For 6 crystals that contain gadolinium, I calculated the maximum atomic spin moments with LAK in VASP 6.6.1, and the results are in the table below. These calculations start from structures that had already been relaxed with PBEsol. As for the mean atomic mass, that is taken from the formula rather than calculated.

\begin{tabular}{lrrr}
\hline
crystal & structure & mean atomic mass (u) & max. spin moment of an atom (μB) \\
\hline
GdAl2GaO6 & Cm & 37.69 & 6.698 \\
Gd2AlGaO6 & Cm & 50.72 & 6.700 \\
Gd2SO2 & P-3m1 & 75.71 & 6.703 \\
GdYN2 & P4/mmm & 68.54 & 6.724 \\
GdPd & Cmcm & 131.84 & 6.884 \\
GdYPt2Pb2 & R3m & 175.12 & 6.925 \\
\hline
\end{tabular}

Looking at maximum atomic spin moment, GdYPt2Pb2 comes out highest at 6.925 μB and GdAl2GaO6 lowest at 6.698 μB. On the whole, the maximum atomic spin moment rises with the mean atomic mass in this table. Gd2SO2 doesn't follow this. Its mean atomic mass is higher than that of GdYN2 (75.71 u against 68.54 u), yet its maximum atomic spin moment, 6.703 μB, is smaller than the 6.724 μB of GdYN2. A mean maximum atomic spin moment of 6.700 μB holds for the 3 crystals that contain oxygen, compared with 6.844 μB for the others.

One caveat: calculations like these can't show that every crystal here can be made, and some exist only on paper.